For 17 films that contain sulfur we ran PBEsol calculations in GPAW 26.7.0. The table shows the resulting band gap and surface energy.

| crystal | crystal structure | film | band gap (eV) | surface energy (J/m²) |
|---|---|---|---|---|
| CsCSN(100) | Pnma | 4.0 Å | 4.35 | 0.10 |
| CdSnS2(110) | P4/mmm | 5.6 Å | 0.00 | 0.27 |
| Ge3Sn3Te3SeS2(010) | Cm | 12.4 Å | 0.65 | 0.31 |
| In3TeSeS(11-20) | P3m1 | 6.2 Å | 0.00 | 0.32 |
| GaCuTeS(11-20) | R3m | 6.0 Å | 0.27 | 0.35 |
| CdPb2SeS2(10-10) | P-3m1 | 7.1 Å | 1.05 | 0.43 |
| NaInS2(11-20) | R-3m | 7.6 Å | 2.27 | 0.48 |
| BaFe2S2O(100) | Pmmn | 7.7 Å | 0.00 | 0.50 |
| KCu3S2(100) | C2/m | 13.2 Å | 0.22 | 0.51 |
| NiS(10-10) | NiAs type | 5.9 Å | 0.00 | 0.52 |
| BaNa2S2(11-20) | P-3m1 | 13.6 Å | 2.50 | 0.54 |
| LiGaS2(100) | Pna2_1 | 13.1 Å | 2.45 | 0.55 |
| Li3AuS2(010) | Ibam | 11.2 Å | 2.06 | 0.57 |
| KCrS2(11-20) | R-3m | 5.4 Å | 0.00 | 0.60 |
| PtS2(001) | Pnnm | 9.2 Å | 0.00 | 0.61 |
| RhSbS(001) | P2_13 | 6.0 Å | 0.30 | 1.07 |
| ZrS2(100) | Pca2_1 | 12.8 Å | 1.09 | 1.07 |

Sorting by surface energy does not bring any clear order into band gap for this set. Taking only the 3 crystals that contain tellurium, the mean surface energy comes to 0.33 J/m². The rest of the table gives 0.56 J/m².